**Films with (010) faces: calculated electron affinity and minimum direct gap**

The table lists 8 films with (010) faces with their electron affinity and minimum direct gap, calculated with PBEsol+D3(BJ) in GPAW. The structures used here had first been relaxed with PBE.

```
crystal	crystal structure	film	electron affinity (eV)	minimum direct gap (eV)
LiBC5(010)	Amm2	7.6 Å	4.5	1.6
Ge2Sn2C(010)	Cm	7.9 Å	4.2	0.3
GaInN2(010)	Pmc2_1	17.7 Å	4.8	0.4
Al2CO(010)	Ima2	7.8 Å	3.7	0.5
Al2InAs3(010)	Imm2	6.2 Å	5.0	0.7
BiSeCl(010)	Pnma	8.3 Å	3.6	2.0
Cd2HgTe2Se(010)	Imm2	9.2 Å	4.4	0.9
LiInSe2(010)	Pna2_1	17.1 Å	4.4	1.7
```

Knowing the minimum direct gap of a crystal in this table says little about its electron affinity. The 3 crystals that contain indium have a mean electron affinity of 4.7 eV, the others one of 4.1 eV. The electron affinity ranges from 3.6 eV for BiSeCl(010) to 5.0 eV for Al2InAs3(010).